Calculated Fermi velocity, lattice parameter c, formation energy and density of crystals of the NiAs type

The table that follows gathers 9 crystals of the NiAs type together with their Fermi velocity, lattice parameter c, formation energy and density. The values are not measured but calculated, with LDA as implemented in CP2K 2026.2.

```
crystal  mean Fermi velocity (×10⁵ m/s)   c (Å)  formation energy (eV/atom)  density (g/cm³)
CrSb                               4.70  5.7179                       0.193             7.59
FeSb                               3.01  4.9191                       0.064             8.86
CoTe                               3.54  5.2167                       0.012             9.23
ZnTe                               5.92  6.5747                      -0.142             7.11
MnAs                               3.50  5.3097                      -0.247             7.40
TiTe                               2.07  7.1048                      -0.703             7.21
VP                                 2.52  6.1749                      -0.948             5.37
TiSe                               2.44  6.6682                      -1.259             6.52
TiS                                2.85  6.3301                      -1.778             4.76
```

On the whole, crystals with a higher density also have a higher formation energy, although the rule is not without exceptions. A counterexample: CoTe (density 9.23 g/cm³, formation energy 0.012 eV/atom) and CrSb (density 7.59 g/cm³, formation energy 0.193 eV/atom). The density of CoTe is higher, yet its formation energy is lower. Of the crystals in the table, CoTe has the highest density, 9.23 g/cm³, and TiS the lowest, 4.76 g/cm³. The mean density is 6.16 g/cm³ for the 3 crystals that contain titanium and 7.59 g/cm³ for all the others. Going down the group in the series TiS 4.76 g/cm³, TiSe 6.52 g/cm³, TiTe 7.21 g/cm³, I find that the density increases at every step.